## Computed change in volume per atom and distance to the site's neighbours across point defects in crystals that contain nitrogen

This table covers 9 point defects in crystals that contain nitrogen. It shows change in volume per atom and distance to the site's neighbours. Each value is an LDA result from the unnamed code.

| crystal | crystal structure | defect | change in volume (%) | mean distance to neighbours (Å) |
|---|---|---|---|---|
| Ga2InN3 | P3m1 | Mg-doped, cell of 36 atoms | -1.31 | 2.01 |
| B7P2N5 | R3m | 14.3% Si | 7.07 | 2.06 |
| Hf3MoN4 | Pmn2_1 | 8.33% Nb | -0.61 | 2.20 |
| Y2ScAlN4 | R-3m | C-doped, cell of 32 atoms | 0.78 | 2.29 |
| WMo3N4 | P3m1 | 12.5% O | 1.29 | 2.33 |
| MoN | P6_3/mmc | Bi-doped, cell of 32 atoms | 3.76 | 2.36 |
| Hf3TaNb2N6 | P3m1 | 5.56% S | 2.44 | 2.37 |
| Al5GaAs3P2N | Cm | Sb-doped, cell of 36 atoms | 2.16 | 2.53 |
| Zr2SN2 | P6_3/mmc | P-doped, cell of 40 atoms | 0.20 | 2.94 |

Change in volume per atom and distance to the site's neighbours do not follow each other in any clear way in this set. Compare the two ends. P-doped Zr2SN2 shows the largest distance to the site's neighbours, 2.94 Å. Mg-doped Ga2InN3 shows the smallest distance to the site's neighbours, 2.01 Å.